Values of Fermi velocities across crystals that contain tantalum

Below are calculated Fermi velocities for 7 crystals that contain tantalum. The method throughout is PBEsol, and the code is Elk. The atomic positions and cell shapes used here were obtained earlier with LDA. Unlike the other columns, the mean atomic mass is simply worked out from the formula.

| crystal | mean Fermi velocity (×10⁵ m/s) | mean atomic mass (u) |
|---|---|---|
| TaNbC2 (P-6m2) | 3.5 | 74.5 |
| TaWC2 (R-3m) | 7.7 | 97.2 |
| TaN (rock salt) | 10.5 | 97.5 |
| TaN (zinc blende) | 4.1 | 97.5 |
| TaSi (Cmmm) | 8.4 | 104.5 |
| TaGe (zinc blende) | 4.0 | 126.8 |
| Ta3Mo (P4/mmm) | 5.6 | 159.7 |

Do not look for a trend between the mean atomic mass and the Fermi velocity here, because the table does not show one. The highest Fermi velocity belongs to TaN (rock salt), with 10.5 ×10⁵ m/s, and the lowest Fermi velocity to TaNbC2, with 3.5 ×10⁵ m/s.